## Screening of crystals that contain magnesium by formation energy and shear modulus

We ran PET-OMAD-S calculations in UPET 0.3.1 for 15 crystals that contain magnesium. The table gives the resulting formation energy and shear modulus for each of them.

```
crystal              formation energy (eV/atom)  shear modulus (GPa)
MgZn3Te4 (P-43m)                         −0.496                19.70
Mg2VGaP4 (I-4)                           −0.280                17.10
Mg6TeSe2S3 (Cm)                          −1.237                14.72
MgB2 (P6/mmm)                            −0.139               121.81
Mg8SiGe3 (Pm-3m)                         −0.256                37.16
Mg2ZnCd2Te5 (R3m)                        −0.550                13.05
Mg2HfB6 (R-3m)                           −0.397               156.01
Mg2Ge2N3Cl3 (R3)                         −0.726                32.57
Mg4PI5 (P-62m)                           −0.932                 7.02
MgGeP2 (I-42d)                           −0.292                29.96
Mg3SeS2 (Imm2)                           −1.347                15.37
MgCuAg (Imma)                            −0.092                35.79
Mg2SiSnAs4 (I-4)                         −0.275                22.32
MgCu2N2 (P-3m1)                           0.139                45.35
MgAl2In2CdS8 (Imm2)                      −0.920                26.68
```

As a rule, though not without exceptions, a crystal with a higher shear modulus in this table also has a higher formation energy. Not every crystal fits, though. Mg2Ge2N3Cl3 has a shear modulus of 32.57 GPa against 17.10 GPa for Mg2VGaP4, but its formation energy, at −0.726 eV/atom, is lower than the −0.280 eV/atom of Mg2VGaP4. Mg2HfB6 stands out with the highest shear modulus in the table (156.01 GPa), and Mg4PI5 has the lowest shear modulus (7.02 GPa).

These results don't show which of the crystals can be made in practice, and a few of them exist only on paper.